**Work function, density of states near the Fermi level and surface energy calculated for films with (10-10) faces**

The table below lists the work function, density of states near the Fermi level and surface energy of 8 films with (10-10) faces, all calculated with r2SCAN in GPAW.

```
crystal        crystal structure    film  work function (eV)  DOS within 0.2 eV of the Fermi level (states/eV per atom)  surface energy (J/m²)
NbS(10-10)             NiAs type  11.3 Å               4.062                                                       0.58                  0.842
Mg2Sc(10-10)            P6_3/mmc   5.5 Å               3.533                                                       1.27                  0.911
AlP(10-10)             NiAs type  15.5 Å               5.959                                                       0.17                  1.165
Al5Mo(10-10)              P6_322  12.7 Å               4.094                                                       0.31                  2.049
Hf(10-10)                    hcp  10.9 Å               3.883                                                       1.28                  2.079
HfAlNi(10-10)              P-62m  17.7 Å               3.959                                                       0.46                  2.415
NbMo2(10-10)               P-3m1  11.6 Å               3.956                                                       0.71                  3.049
Ta2C(10-10)            CdI2 type   5.4 Å               3.667                                                       0.90                  3.732
```

Moving to entries with a higher density of states near the Fermi level, one usually finds that the work function is smaller. One deviation concerns NbS(10-10) and HfAlNi(10-10), where the density of states near the Fermi level is higher for NbS(10-10) (0.58 states/eV per atom, compared with 0.46 states/eV per atom for HfAlNi(10-10)) but the work function of NbS(10-10) (4.062 eV) is larger than that of HfAlNi(10-10) (3.959 eV). With 1.28 states/eV per atom, Hf(10-10) shows the highest density of states near the Fermi level in the table, while the lowest density of states near the Fermi level, 0.17 states/eV per atom, belongs to AlP(10-10). Splitting the table into the 3 crystals that contain aluminium and the rest gives mean values of density of states near the Fermi level of 0.31 states/eV per atom and 0.95 states/eV per atom, respectively.